The following table lists 6 crystals that contain nitrogen together with their densities of states near the Fermi level, values that were obtained from BEEF-vdW calculations carried out in VASP. Before these calculations were carried out, the crystal structures had been relaxed with a different method, r2SCAN. It should be kept in mind that the mean atomic mass is determined by the formula and is not an outcome of the calculations.

| crystal | DOS within 0.2 eV of the Fermi level (states/eV per atom) | mean atomic mass (u) |
|---|---|---|
| ZrHf5N2 (C2) | 0.7 | 126.46 |
| Ti2N (rutile) | 0.5 | 36.58 |
| TiTaCN (R3m) | 0.3 | 63.71 |
| Zr3NbC2N2 (R-3m) | 0.3 | 52.33 |
| Nb2AlN (P6_3/mmc) | 0.3 | 56.70 |
| La2BiN (P4/nmm) | 0.1 | 125.20 |

Of all the crystals listed, ZrHf5N2 shows the highest density of states near the Fermi level (0.7 states/eV per atom), while the lowest density of states near the Fermi level belongs to La2BiN (0.1 states/eV per atom). No clear relation between the density of states near the Fermi level and the mean atomic mass emerges from these results.